### Table of volume per atom, elastic constant C11 and elastic constant C44 for crystals that contain aluminium

For 9 crystals that contain aluminium, the table gives the volume per atom, elastic constant C11 and elastic constant C44 as calculated with PET-OMAD-S in UPET 0.3.1.

```
crystal,structure,volume per atom (Å³),C11 (GPa),C44 (GPa)
ScAl3,Cu3Au type,16.9,158.52,66
AlRu,P2_13,13.7,289.82,80
Al4Ga2P5N,P3m1,18.8,135.68,36
Al2HgS4,I-4,22.1,59.17,31
AlIn2As3,P-3m1,21.1,106.51,41
Al2CuRh,P4/mmm,13.0,211.74,104
AlGaIn2N4,P-42m,13.1,215.42,103
TiAlWC,P6_3mc,13.2,305.97,135
TiAlIrRu,F-43m,13.7,387.84,125
```

The elastic constant C44 is highest for TiAlWC (135 GPa) and lowest for Al2HgS4 (31 GPa). Crystals with a higher elastic constant C11 tend to have a higher elastic constant C44. AlRu runs against this tendency: its elastic constant C11 is higher than that of Al2CuRh (289.82 GPa vs. 211.74 GPa), but its elastic constant C44 is lower (80 GPa vs. 104 GPa).